### Computed density, maximum zone-centre phonon frequency without LO shift and lattice parameter a for a set of crystals with the cubic perovskite structure

The table below collects the density, maximum zone-centre phonon frequency without LO shift and lattice parameter a for 15 crystals with the cubic perovskite structure. Every value comes from a PET-OMat-S calculation carried out in UPET.

| crystal | density (g/cm³) | max. phonon at Γ, no LO shift (cm⁻¹) | a (Å) |
|---|---|---|---|
| SrSnO3 | 6.073 | 654 | 4.1122 |
| BaZrO3 | 6.047 | 466 | 4.2347 |
| KCaF3 | 2.515 | 402 | 4.4801 |
| CaZrO3 | 4.206 | 581 | 4.1366 |
| CaTlF3 | 5.451 | 384 | 4.5115 |
| AgNbO3 | 6.346 | 472 | 4.0227 |
| HfGeO3 | 7.223 | 609 | 4.0970 |
| KNbO3 | 4.481 | 462 | 4.0556 |
| PbTiO3 | 8.038 | 462 | 3.9708 |
| KCrH3 | 2.639 | 1012 | 3.8979 |
| CsSrF3 | 4.088 | 323 | 4.8306 |
| VAlO3 | 4.332 | 843 | 3.6409 |
| BaIrO3 | 9.210 | 501 | 4.0830 |
| CaSnO3 | 5.104 | 706 | 4.0671 |
| SmAgO3 | 7.634 | 716 | 4.0536 |

The densities do not follow the lattice parameters a in any clear way across this set. Of all entries, BaIrO3 has the highest density, at 9.210 g/cm³, while KCaF3 has the lowest density, at 2.515 g/cm³.